Density of states near the Fermi level, volume per atom and Fermi velocity of crystals of space group P3m1

For 6 crystals of space group P3m1, the density of states near the Fermi level, volume per atom and Fermi velocity were calculated with PBEsol. The program used was VASP. The table below shows the results.

```json
[
  {"crystal": "IrTeO", "DOS within 0.2 eV of the Fermi level (states/eV per atom)": 1.02, "volume per atom (Å³)": 16.5, "mean Fermi velocity (×10⁵ m/s)": 2.438},
  {"crystal": "CuIr", "DOS within 0.2 eV of the Fermi level (states/eV per atom)": 0.83, "volume per atom (Å³)": 13.0, "mean Fermi velocity (×10⁵ m/s)": 4.095},
  {"crystal": "CoNiSbI", "DOS within 0.2 eV of the Fermi level (states/eV per atom)": 0.77, "volume per atom (Å³)": 17.6, "mean Fermi velocity (×10⁵ m/s)": 3.010},
  {"crystal": "VWN2", "DOS within 0.2 eV of the Fermi level (states/eV per atom)": 0.68, "volume per atom (Å³)": 11.1, "mean Fermi velocity (×10⁵ m/s)": 2.279},
  {"crystal": "TiSnTe", "DOS within 0.2 eV of the Fermi level (states/eV per atom)": 0.62, "volume per atom (Å³)": 22.8, "mean Fermi velocity (×10⁵ m/s)": 4.315},
  {"crystal": "CuBiS2", "DOS within 0.2 eV of the Fermi level (states/eV per atom)": 0.54, "volume per atom (Å³)": 22.5, "mean Fermi velocity (×10⁵ m/s)": 3.910}
]
```

TiSnTe has the highest Fermi velocity, 4.315 ×10⁵ m/s. VWN2 has the lowest, 2.279 ×10⁵ m/s. As a rule of thumb for this table, the higher the Fermi velocity, the larger the volume per atom. Not every pair of crystals follows it. Compare CuIr and CoNiSbI. CuIr has the higher Fermi velocity, 4.095 ×10⁵ m/s against 3.010 ×10⁵ m/s. Its volume per atom, however, is smaller: 13.0 Å³ against 17.6 Å³.